# Calculated net spin moment per atom, mean nearest-neighbour distance and Fermi velocity of crystals of space group P-3m1

The table below lists the net spin moment per atom, mean nearest-neighbour distance and Fermi velocity of 8 crystals of space group P-3m1. All values were calculated with PBE in VASP.

```
crystal,net moment per atom (μB),mean nearest-neighbour distance (Å),mean Fermi velocity (×10⁵ m/s)
CrWSb2,0.9,2.753,2.6
CoCu2,0.5,2.520,4.1
NaVS2,0.5,2.559,0.8
TiFeS2,0.5,2.430,2.4
ZrCrN2,0.6,2.177,3.8
HfVN2,0.3,2.178,3.2
MnCrBi2,1.7,2.873,5.1
TiMnSb2,0.9,2.750,3.4
```

A tendency was apparent for the net spin moment per atom to be larger in crystals whose mean nearest-neighbour distance was larger. This did not hold for CoCu2 and ZrCrN2. The mean nearest-neighbour distance of CoCu2, 2.520 Å, exceeded that of ZrCrN2, 2.177 Å, but the net spin moment per atom of CoCu2 was smaller, at 0.5 μB against 0.6 μB. Averaged over the 3 crystals that contain chromium, the net spin moment per atom was 1.1 μB, compared with 0.5 μB for the remaining crystals.